**Crystals of space group R3m: computed Poisson's ratio, basal-plane phonon-limited resistivity at 300 K and band gap**

This table holds 6 crystals of space group R3m. Its columns give the Poisson's ratio, basal-plane phonon-limited resistivity at 300 K and band gap. All values came from PBEsol calculations in the unnamed plane-wave code.

| crystal | Poisson's ratio | basal-plane phonon-limited resistivity at 300 K (μΩ cm) | band gap (eV) |
|---|---|---|---|
| Ta2AlC | 0.239 | 9.43 | 0.0 |
| V2AlC | 0.197 | 12.04 | 0.0 |
| NbAlC | 0.213 | 14.63 | 0.0 |
| NbVCS | 0.278 | 20.39 | 0.0 |
| ZrNbMoC2 | 0.268 | 23.86 | 0.0 |
| TaVC2 | 0.354 | 28.05 | 0.0 |

Poisson's ratio and basal-plane phonon-limited resistivity at 300 K tended to rise together. A higher Poisson's ratio usually came with a higher basal-plane phonon-limited resistivity at 300 K. Compare Ta2AlC with V2AlC. The Poisson's ratio of Ta2AlC was 0.239, that of V2AlC was 0.197. The basal-plane phonon-limited resistivity at 300 K came to 9.43 μΩ cm and 12.04 μΩ cm. So the basal-plane phonon-limited resistivity at 300 K of Ta2AlC was lower, against the tendency. Of all the crystals, TaVC2 reached the highest Poisson's ratio: 0.354. V2AlC had the lowest Poisson's ratio: 0.197. Band gaps from PBEsol are usually smaller than measured ones.